## Values of work function, density of states near the Fermi level and mean nearest-neighbour distance in a set of films with (10-10) faces

Below are optB88-vdW values of work function, density of states near the Fermi level and mean nearest-neighbour distance for 6 films with (10-10) faces, all calculated with SIESTA 5.4.2.

```
crystal         crystal structure                    film  work function (eV)  DOS within 0.2 eV of the Fermi level (states/eV per atom)  mean nearest-neighbour distance (Å)
InPt2Sn(10-10)                  –  7 Å, In at the surface               3.880                                                      0.532                               2.7314
Pt2SnPb(10-10)                  –  7 Å, Pb at the surface               3.964                                                      0.843                               2.7587
PtSn(10-10)                     –  7 Å, Sn at the surface               4.294                                                      0.675                               2.7323
CoNi(10-10)                  R-3m                   3.5 Å               4.463                                                      1.433                               2.3764
Pt2GeSn(10-10)                  –  7 Å, Ge at the surface               4.676                                                      0.553                               2.6439
IrTe2(10-10)            CdI2 type                  10.2 Å               4.840                                                      0.583                               2.6475
```

The highest density of states near the Fermi level in the table belongs to CoNi(10-10) (1.433 states/eV per atom), the lowest density of states near the Fermi level to InPt2Sn(10-10) (0.532 states/eV per atom). Compared across the table, density of states near the Fermi level and work function follow no evident pattern.